## Calculated substitution energy, density of states near the Fermi level and distance to the site's neighbours of ruthenium-doped crystals

The table lists the calculated substitution energy, density of states near the Fermi level and distance to the site's neighbours of 10 ruthenium-doped crystals, obtained with PBE in VASP.

| crystal | crystal structure | defect | substitution energy (eV) | DOS within 0.4 eV of the Fermi level (states/eV per atom) | mean distance to neighbours (Å) |
|---|---|---|---|---|---|
| TaNb2N3 | P-6m2 | Ru-doped, cell of 24 atoms | 3.64 | 0.20 | 2.322 |
| AlMo3 | Pm-3n | Ru-doped, cell of 32 atoms | 1.73 | 0.62 | 2.778 |
| Lu2AgIrBi2 | R3m | Ru-doped, cell of 24 atoms | 0.91 | 0.22 | 2.839 |
| AlCu6Ir | P4/mmm | Ru-doped, cell of 32 atoms | 0.58 | 0.38 | 2.616 |
| Mo | bcc | Ru-doped, cell of 32 atoms | 0.56 | 0.73 | 2.756 |
| Fe | I4/mmm | Ru-doped, cell of 32 atoms | 0.26 | 1.28 | 2.524 |
| Pt | fcc | Ru-doped, cell of 27 atoms | 0.16 | 1.56 | 2.777 |
| CoSi | CsCl type | Ru-doped, cell of 32 atoms | −0.04 | 0.63 | 2.478 |
| Ir | fcc | Ru-doped, cell of 27 atoms | −0.28 | 0.92 | 2.721 |
| ScFeGe | P-62m | Ru-doped, cell of 27 atoms | −0.57 | 0.88 | 2.628 |

Substitution energy and density of states near the Fermi level tend to move in opposite directions, a higher substitution energy mostly going with a lower density of states near the Fermi level. The tendency does not hold for Ru-doped Pt and Ru-doped ScFeGe: the substitution energy of Ru-doped Pt is higher (0.16 eV against −0.57 eV), while its density of states near the Fermi level is higher (1.56 states/eV per atom against 0.88 states/eV per atom). Among these crystals the substitution energy is highest for Ru-doped TaNb2N3 (3.64 eV) and lowest for Ru-doped ScFeGe (−0.57 eV).

The defects are neutral, and their energies refer to atoms exchanged with the pure elements.